**Table of volume per atom and effective electron mass for crystals of space group Imm2**

Calculations with r2SCAN in VASP 6.6.1 gave volume per atom and effective electron mass for 9 crystals of space group Imm2, as tabulated below.

| crystal | volume per atom (Å³) | electron mass (mₑ) |
|---|---|---|
| YAl3InN5 | 10.47 | 0.47 |
| Mg2Zn3O5 | 11.84 | 0.28 |
| AlIn2SbAs2 | 28.67 | 0.04 |
| In3SbP2 | 28.57 | 0.04 |
| B5Sb3As2 | 16.32 | 0.29 |
| AlGaIn3P5 | 23.44 | 0.14 |
| MgZn2Hg2S5 | 22.54 | 0.17 |
| Zn3SeS2 | 20.56 | 0.17 |
| Al2SeS2 | 22.83 | 0.40 |

Of the crystals, 3 contain antimony. Their effective electron mass averages 0.12 mₑ, against 0.27 mₑ for the remainder. Effective electron mass and volume per atom tend to move in opposite directions: where effective electron mass is larger, volume per atom is usually smaller. The tendency does not hold for Al2SeS2 and Mg2Zn3O5. With effective electron mass values of 0.40 mₑ and 0.28 mₑ, the volume per atom of Al2SeS2 is larger: 22.83 Å³ against 11.84 Å³.